### Calculated mean nearest-neighbour distance and formation energy of crystals of space group P3m1

Each of the 12 crystals of space group P3m1 below appears with its mean nearest-neighbour distance and formation energy. The values come from calculations with PBEsol in VASP.

| crystal | mean nearest-neighbour distance (Å) | formation energy (eV/atom) |
|---|---|---|
| Si3Sn4C9 | 1.899 | 0.934 |
| NbW | 2.717 | 0.361 |
| Si5Ge5Sn2 | 2.445 | 0.096 |
| MnCoNi2 | 2.400 | 0.012 |
| Cu3TeSe2 | 2.424 | -0.074 |
| Ga3In3Sb2P4 | 2.506 | -0.142 |
| Co5Ni3SiGe3 | 2.330 | -0.304 |
| NiPd2RuSi2 | 2.466 | -0.465 |
| Zn3TeSe2 | 2.471 | -0.547 |
| ZrHfSnS6 | 2.612 | -0.936 |
| HfTi5CN5 | 2.126 | -1.776 |
| ZrHfTiO6 | 2.105 | -3.335 |

The mean nearest-neighbour distance and the formation energy show no clear relation in this table. Of all entries, NbW shows the largest mean nearest-neighbour distance (2.717 Å), while Si3Sn4C9 shows the smallest (1.899 Å).